For 9 crystals that contain vanadium, we calculated the maximum atomic spin moment and band gap on the k-point mesh with r2SCAN, using VASP. The results are collected in the following table. The structures used here come from an earlier relaxation with PBE+U. A gap below 0.1 eV counts as zero. Keep in mind that the mean atomic mass comes from the chemical formula, not from the calculations.

```
crystal      structure  mean atomic mass (u)  max. spin moment of an atom (μB)  gap on the k-point mesh (eV)
CaTa2V2O11        R-3m                    42                               0.0                          2.89
Sr2VRhO6         Fm-3m                    43                               0.0                          0.53
Na3VCuO4          Cmcm                    27                               0.6                          0.67
Ca2VCuF10          P-1                    27                               1.0                          0.90
Li8VO5F           P6_3                    14                               1.8                          1.49
Cs2KV2F9      P6_3/mmc                    41                               1.9                          0.00
Ba3Sr2V5O14         P1                    44                               2.0                          0.31
BaV3CoO8          R-3m                    37                               2.6                          0.29
MgV2FeO6            P1                    28                               4.0                          0.00
```

Crystals with a larger maximum atomic spin moment mostly have a smaller band gap on the k-point mesh. An exception: Li8VO5F has a maximum atomic spin moment of 1.8 μB and Sr2VRhO6 one of 0.0 μB, so the maximum atomic spin moment of Li8VO5F is larger. Even so, the band gap on the k-point mesh of Li8VO5F (1.49 eV) is larger than that of Sr2VRhO6 (0.53 eV).